On the gap between filled and empty levels and pair interaction energy of point defects in crystals that contain selenium

The following table holds calculated gap between filled and empty levels and pair interaction energy for 7 point defects in crystals that contain selenium. The calculations used PBEsol and were run in the unnamed plane-wave code.

| crystal | crystal structure | defect | gap between filled and empty levels (eV) | pair interaction energy, negative for attraction (eV) |
|---|---|---|---|---|
| MgSe | R3m | far pair of P dopants, cell of 24 atoms | 0.00 | -0.049 |
| In2SeS2 | I4_1md | far pair of Po dopants, cell of 40 atoms | 1.32 | -0.037 |
| CdSe | wurtzite | close pair of Sn dopants, cell of 36 atoms | 0.16 | -1.613 |
| ZnSe | wurtzite | close pair of Ag dopants, cell of 36 atoms | 0.00 | -0.194 |
| Cu2ZnSnSe4 | I-42m | middle pair of C dopants, cell of 32 atoms | 0.00 | 0.088 |
| InAg2BSe4 | I-4 | close pair of P dopants, cell of 32 atoms | 0.00 | 0.018 |
| Zn2Cd2SeS3 | R3m | close pair of Mg dopants, cell of 48 atoms | 0.57 | 0.016 |

Of the crystals in the table, Cu2ZnSnSe4 (middle pair of C dopants) has the highest pair interaction energy, 0.088 eV, and CdSe (close pair of Sn dopants) the lowest pair interaction energy, -1.613 eV. The pair interaction energy does not follow the gap between filled and empty levels in any recognisable way within this table.